For 13 titanium-doped crystals, we calculate the maximum gap near the Fermi level and substitution energy with PBEsol, running the calculations in VASP, and collect the results in the table below.

```
crystal     crystal structure                             defect  max. gap near the Fermi level (eV)  substitution energy (eV)
Ta2O5                    Cmmm         Ti-doped, cell of 28 atoms                                2.15                      1.75
Bi4Sb2Te9                   –  Ti-doped, sheet, cell of 30 atoms                                0.56                     -0.92
LiTa2AgO6                  R3         Ti-doped, cell of 40 atoms                                2.15                      1.32
YScAl2N4                 P2/m         Ti-doped, cell of 32 atoms                                0.37                      0.74
Ba3In2O5F2             I4/mmm         Ti-doped, cell of 24 atoms                                1.93                     -3.61
GaN                  wurtzite         Ti-doped, cell of 48 atoms                                2.04                     -0.35
TaNbO5                     Pm         Ti-doped, cell of 28 atoms                                1.80                      1.20
YNbO4                    P2/c         Ti-doped, cell of 24 atoms                                3.39                      1.78
Sb2S3                       –  Ti-doped, sheet, cell of 30 atoms                                1.11                     -1.88
ScAlO3                    R32         Ti-doped, cell of 40 atoms                                3.33                      1.83
Al3AsP2                  P3m1         Ti-doped, cell of 24 atoms                                0.83                      0.94
GeBi2Te4                    –  Ti-doped, sheet, cell of 28 atoms                                0.29                     -0.68
Ga2InN3                P6_3mc         Ti-doped, cell of 36 atoms                                0.47                     -2.86
```

- Crystals with a higher substitution energy mostly have a larger maximum gap near the Fermi level as well.
- Compare Ti-doped YScAl2N4 with Ti-doped Ba3In2O5F2. The substitution energy is higher for Ti-doped YScAl2N4, 0.74 eV against -3.61 eV, and still the maximum gap near the Fermi level of Ti-doped YScAl2N4 is smaller: 0.37 eV against 1.93 eV.
- No crystal here has a maximum gap near the Fermi level above that of Ti-doped YNbO4, 3.39 eV, and none falls below that of Ti-doped GeBi2Te4, 0.29 eV.
- On average, the maximum gap near the Fermi level comes to 2.46 eV for the 6 crystals that contain oxygen and to 0.81 eV for the rest.

The defect energies apply to neutral defects and count atoms as exchanged with the pure elements.